# Data on crystals of space group C2/m that contain carbon: Young's modulus, Debye temperature and minimum optical phonon frequency

For 8 crystals of space group C2/m that contain carbon, the Young's modulus, Debye temperature and minimum optical phonon frequency were calculated with MACE-MPA-0 using MACE, and the results are given below.

| crystal | Young's modulus (GPa) | elastic Debye temperature (K) | min. optical phonon at Γ (cm⁻¹) |
|---|---|---|---|
| W6C5 | 247.80 | 369 | 66 |
| HfTaNb2C4 | 498.80 | 634 | 107 |
| Ta4VC5 | 507.09 | 594 | 101 |
| ZrAl5C6 | 136.28 | 547 | 105 |
| Ta6WC7 | 510.95 | 552 | 42 |
| Ta2Nb2CN3 | 417.14 | 564 | 128 |
| ZrNb5C6 | 451.09 | 714 | 136 |
| TaNb2CN2 | 217.17 | 419 | -101 |

ZrNb5C6 has the highest minimum optical phonon frequency, 136 cm⁻¹, while TaNb2CN2 has the lowest, -101 cm⁻¹. Where the Debye temperature is higher, the minimum optical phonon frequency is mostly higher too. HfTaNb2C4 departs from this pattern relative to Ta2Nb2CN3. Its Debye temperature is higher, 634 K against 564 K, while its minimum optical phonon frequency is lower, 107 cm⁻¹ against 128 cm⁻¹. Phonon frequencies listed with a minus sign are imaginary. Their presence means the structure is not stable in this form.